This table gives mean nearest-neighbour distance and band gap for 14 crystals that contain fluorine, all values calculated with LDA in CP2K.

| crystal | structure | mean nearest-neighbour distance (Å) | band gap (eV) |
|---|---|---|---|
| MgCdNF | P3m1 | 2.0362 | 0.000 |
| TlF | rock salt | 2.7170 | 1.582 |
| ZrPbS2F2 | P4mm | 2.4304 | 1.494 |
| Mg2MoN2F | P-6m2 | 1.9994 | 0.000 |
| MnAlF5 | Immm | 1.8082 | 2.271 |
| CrAlF5 | Immm | 1.8014 | 0.000 |
| Sn2OF2 | C2/m | 2.1035 | 2.118 |
| ZnF2 | rutile | 1.9934 | 3.313 |
| MgF2 | rutile | 1.9653 | 6.732 |
| Sb4N3F3 | C2/m | 2.1875 | 0.000 |
| SbF3 | ReO3 type | 2.1895 | 1.375 |
| CsBiF4 | R-3m | 2.4021 | 4.415 |
| CaSnI2F2 | P4mm | 2.6574 | 1.915 |
| FeF3 | ReO3 type | 1.8949 | 0.000 |

The mean nearest-neighbour distance of ZnF2 (1.9934 Å) is close to that of MgF2 (1.9653 Å), while the band gap is 3.313 eV and 6.732 eV respectively. The table shows no clear relation between mean nearest-neighbour distance and band gap. Averaged over the 3 crystals that contain nitrogen, the band gap is 0.000 eV, compared with 2.292 eV for the rest.